Computed density and mean nearest-neighbour distance of crystals of three elements

For 19 crystals of three elements, the table gives the density and mean nearest-neighbour distance. The values come from calculations with r2SCAN, carried out in VASP.

```
crystal            density (g/cm³)  mean nearest-neighbour distance (Å)
SiGeSn2 (C2/m)               5.038                               2.5372
VWC (P3m1)                  11.734                               2.0569
Ni3PtSi8 (Pm-3m)             5.982                               2.3587
InCuAu2 (Heusler)           13.949                               2.8074
Ti2SiGe (P-6m2)              4.661                               2.5933
Hf2Ti3N5 (C2/m)              9.078                               2.1219
Ga3As2P (Cm)                 4.937                               2.3978
YHfNi4 (F-43m)               9.769                               2.6040
LuInAu2 (Heusler)           14.005                               2.9749
AlIn2P3 (Cc)                 4.068                               2.4248
In2BP3 (I-4m2)               4.523                               2.3171
LuAlO3 (P3m1)                7.103                               1.9185
KZn9Co2 (P6/mmm)             5.953                               2.4961
MgGeO3 (Pnma)                5.249                               1.9204
Sc2BN3 (P-3m1)               4.184                               2.0838
Zn3Se2S (P3m1)               4.938                               2.3900
CsSbI4 (Cmmm)                3.850                               3.1462
Co2CuS4 (spinel)             4.912                               2.2415
K2MnF6 (Fm-3m)               3.091                               2.0482
```

Among these crystals, CsSbI4 reaches the largest mean nearest-neighbour distance. The crystal with the smallest mean nearest-neighbour distance is LuAlO3. No clear trend links the density to the mean nearest-neighbour distance here. With a mean nearest-neighbour distance of 2.0569 Å, VWC is close to K2MnF6 at 2.0482 Å. Its density of 11.734 g/cm³, however, lies well apart from the 3.091 g/cm³ of K2MnF6.